The following table holds calculated surface energy and mean nearest-neighbour distance for 18 films that contain aluminium. UPET was used with PET-OMAD-S for all of them.

| crystal | crystal structure | film | surface energy (J/m²) | mean nearest-neighbour distance (Å) |
|---|---|---|---|---|
| Al3In(0001) | P6_3/mmc | 12.8 Å | 0.66 | 2.89 |
| BaAl4(100) | I4/mmm | 13.6 Å | 0.78 | 2.83 |
| Al2Ga(001) | Immm | 17.4 Å | 1.03 | 2.82 |
| TiAl4(11-20) | R-3m | 5.9 Å | 1.32 | 2.73 |
| TiAl(11-20) | WC type | 8.6 Å | 1.66 | 2.69 |
| TiNbAl6(010) | C2/m | 3.8 Å | 1.93 | 2.63 |
| ZnAlGa(0001) | R-3m | 6.9 Å | 0.65 | 2.54 |
| Ti2AlSi3(010) | Amm2 | 5.4 Å | 2.19 | 2.53 |
| Al3BiAs2(100) | I-4m2 | 6.2 Å | 0.62 | 2.51 |
| Al3CuPt(11-20) | P3m1 | 6.3 Å | 1.30 | 2.49 |
| Al2InAs3(11-20) | P3m1 | 8.2 Å | 0.64 | 2.47 |
| AlIn2AsP2(11-20) | P3m1 | 4.2 Å | 0.58 | 2.42 |
| AlIn2P3(010) | Cc | 10.5 Å | 0.71 | 2.41 |
| AlAs(110) | zinc blende | 4.1 Å | 0.68 | 2.41 |
| Al2AsP(11-20) | R3m | 7.9 Å | 0.87 | 2.37 |
| Al4Ni3(001) | C2/m | 9.1 Å | 1.61 | 2.36 |
| Al2GaP3(11-20) | P3m1 | 3.8 Å | 0.81 | 2.29 |
| YAlO3(11-20) | R-3c | 7.9 Å | 1.38 | 1.93 |

No crystal in the table has a surface energy above that of Ti2AlSi3(010), which is 2.19 J/m². No crystal has one below that of AlIn2AsP2(11-20), which is 0.58 J/m². For these crystals, knowing the mean nearest-neighbour distance does not help to guess the surface energy.